Below are 10 point defects in crystals that contain yttrium with their density of states near the Fermi level and defect formation energy, each calculated with PBE using VASP 6.6.1.

| crystal | crystal structure | defect | DOS within 0.4 eV of the Fermi level (states/eV per atom) | defect formation energy (eV) |
|---|---|---|---|---|
| YB6 | Pm-3m | C interstitial, cell of 29 atoms | 0.10 | 3.23 |
| LiYGa4 | P-6m2 | Y-on-Ga antisite (7-fold site), cell of 36 atoms | 0.28 | 1.64 |
| YB2 | P6/mmm | O interstitial, cell of 25 atoms | 0.29 | -2.03 |
| YNbBe2Si2 | P-3m1 | Be-on-Si antisite, cell of 24 atoms | 0.29 | 1.09 |
| YCu4Au | F-43m | Au-on-Cu antisite, cell of 24 atoms | 0.48 | -0.32 |
| LaY3Al8 | P-4m2 | La-on-Y antisite (next to 12 Al and 4 Y), cell of 24 atoms | 0.54 | 0.23 |
| Y2InTl5 | I4/mmm | Tl vacancy (next to 2 In, 6 Tl and 4 Y), cell of 31 atoms | 0.54 | 0.53 |
| Y3Ti3Al2C2 | P4mm | Ti interstitial, cell of 31 atoms | 0.79 | 1.03 |
| Y3ScCu4 | Im-3m | Y-on-Cu antisite, cell of 32 atoms | 0.86 | 2.14 |
| YNi5 | P6/mmm | Y-on-Ni antisite (6-fold site), cell of 36 atoms | 1.03 | 3.31 |

The table reveals no clear link between the defect formation energy and the density of states near the Fermi level. The table places the Y-on-Ni antisite in YNi5 at the top in defect formation energy with 3.31 eV and the O interstitial in YB2 at the bottom with -2.03 eV. These energies describe neutral defects. The pure elements serve as the source and sink for exchanged atoms.